# Calculated density of states near the Fermi level, surface energy and work function for films with (10-10) faces

In this section we look at 7 films with (10-10) faces, whose density of states near the Fermi level, surface energy and work function were calculated with PBEsol in Quantum ESPRESSO and are given in the table below.

<table>
<tr><th>crystal</th><th>crystal structure</th><th>film</th><th>DOS within 0.2 eV of the Fermi level (states/eV per atom)</th><th>surface energy (J/m²)</th><th>work function (eV)</th></tr>
<tr><td>CrFe2(10-10)</td><td>P-3m1</td><td>10.3 Å</td><td>1.0</td><td>3.3</td><td>4.5</td></tr>
<tr><td>CoPd(10-10)</td><td>R-3m</td><td>5.3 Å</td><td>1.2</td><td>2.1</td><td>4.8</td></tr>
<tr><td>MoN(10-10)</td><td>NiAs type</td><td>5.0 Å</td><td>0.6</td><td>1.1</td><td>5.1</td></tr>
<tr><td>RhB(10-10)</td><td>NiAs type</td><td>11.6 Å</td><td>0.2</td><td>2.8</td><td>4.5</td></tr>
<tr><td>ScAuGe(10-10)</td><td>P6_3mc</td><td>11.2 Å</td><td>0.5</td><td>1.7</td><td>4.8</td></tr>
<tr><td>NbW2(10-10)</td><td>P-3m1</td><td>15.6 Å</td><td>0.7</td><td>3.6</td><td>4.3</td></tr>
<tr><td>ZrRu2(10-10)</td><td>P6_3/mmc</td><td>13.3 Å</td><td>1.3</td><td>2.8</td><td>3.9</td></tr>
</table>

The table suggests that the surface energy generally runs against the work function: crystals whose work function is larger mostly have a surface energy that is lower. The tendency does not hold for CrFe2(10-10) and ZrRu2(10-10). With a larger work function (4.5 eV against 3.9 eV), CrFe2(10-10) still has a higher surface energy (3.3 J/m² against 2.8 J/m²). Of the crystals in the table, NbW2(10-10) has the highest surface energy, 3.6 J/m², and MoN(10-10) the lowest, 1.1 J/m².